### Table of effective hole mass and effective electron mass for crystals that contain oxygen

Calculations with PBE+D3(BJ) in VASP 6.6.1 gave effective hole mass and effective electron mass for 6 crystals that contain oxygen. The table collects the results. These calculations start from structures relaxed with LDA. The mean atomic mass is not a calculated result. It follows from the formula.

```
crystal    structure  hole mass (mₑ)  electron mass (mₑ)  mean atomic mass (u)
Si3GeO8           C2            2.38               0.577                  23.7
Si2N2O        Cmc2_1            2.48               0.465                  20.0
SiGeN2O           Cm            2.72               0.460                  28.9
CaZnO2         P-4m2            1.88               0.333                  34.4
Ge2N2O        Cmc2_1            1.54               0.326                  37.9
Mg2ZnCdO4       P3m1            1.12               0.251                  36.3
```

A higher mean atomic mass mostly goes with a smaller effective electron mass. This is a tendency, not a strict rule. Compare Si3GeO8 with Si2N2O. The mean atomic mass of Si3GeO8 is higher: 23.7 u against 20.0 u. The effective electron mass of Si3GeO8 is larger: 0.577 mₑ against 0.465 mₑ. In the table, 3 crystals contain silicon. Their mean effective electron mass is 0.501 mₑ, against 0.303 mₑ for the rest.